# Crystals of two elements: calculated Young's modulus and longitudinal speed of sound

For 11 crystals of two elements, the Young's modulus and longitudinal speed of sound were calculated with PBE, using VASP, and are summarised in the table.

```
crystal    structure  Young's modulus (GPa)  longitudinal speed of sound (km/s)
Sr3Ca5        I4/mmm                  18.46                                 3.4
RbCl       rock salt                  19.56                                 3.0
HgO           P3_121                  24.49                                 1.8
TaAs           P-62m                 112.31                                 4.3
Y2O3            R-3c                 164.41                                 6.6
MgW2     cubic Laves                 169.66                                 4.6
Hf8O13           R-3                 172.59                                 5.1
GeC        rock salt                 261.84                                 6.8
CO2         P4_12_12                 295.13                                 9.9
VSi2          P6_422                 347.20                                 9.0
TcN            Pm-3m                 423.01                                 8.0
```

Crystals with a higher longitudinal speed of sound tend to have a higher Young's modulus as well, though not without exceptions. The tendency does not hold for Sr3Ca5 compared with HgO. With longitudinal speed of sound values of 3.4 km/s and 1.8 km/s, their Young's moduli are 18.46 GPa and 24.49 GPa, so the Young's modulus of Sr3Ca5 is lower. For TcN, a Young's modulus of 423.01 GPa is obtained, the highest in the table. The lowest, 18.46 GPa, is obtained for Sr3Ca5.